This table gathers calculated values of density, lattice parameter a, band gap and density of states near the Fermi level for 10 crystals with the cubic perovskite structure. The calculations used WC and were run in SIESTA.

```
crystal  density (g/cm³)  a (Å)  band gap (eV)  DOS within 0.2 eV of the Fermi level (states/eV per atom)
LaAgO3               7.3  4.061           0.00                                                       0.18
YCuO3                6.3  3.744           0.00                                                       0.20
BaMoO3               7.2  4.025           0.00                                                       0.37
SrRuO3               6.5  3.924           0.00                                                       0.58
LaTiO3               6.5  3.917           0.00                                                       0.39
BaPbO3               8.1  4.321           0.00                                                       0.42
MgHgF3               7.4  3.983           0.00                                                       0.40
BaTaO3               9.0  4.077           0.00                                                       0.23
MgAuF3               7.6  3.940           0.00                                                       0.58
BaFeO3               6.7  3.908           0.00                                                       0.21
```

Crystals with a higher density tend to have a larger lattice parameter a as well. The trend does not hold for MgAuF3 and LaAgO3. Although MgAuF3 has the higher density (7.6 g/cm³ versus 7.3 g/cm³), its lattice parameter a of 3.940 Å is smaller than the 4.061 Å of LaAgO3. On average, the lattice parameter a is 4.083 Å for the 4 crystals that contain barium and 3.928 Å for the others.